This table gives the refractive index and longitudinal speed of sound of 10 crystals of space group P-3m1. All values were calculated with PBEsol using Quantum ESPRESSO 7.5.

| crystal | long-wavelength refractive index | longitudinal speed of sound (km/s) |
|---|---|---|
| KAu3Se2 | 2.9 | 1.89 |
| SrCa2P2 | 2.6 | 5.23 |
| Sr2CaTe3 | 2.5 | 3.75 |
| Al2GaN3 | 2.4 | 9.83 |
| Ca3SeS2 | 2.3 | 5.95 |
| Ba3SeS2 | 2.3 | 4.08 |
| SrCa2S3 | 2.3 | 5.99 |
| Sr3SeS2 | 2.2 | 4.81 |
| ZnCd2F6 | 1.7 | 4.82 |
| MgCd2F6 | 1.6 | 5.11 |

For these crystals, knowing the longitudinal speed of sound says little about the refractive index.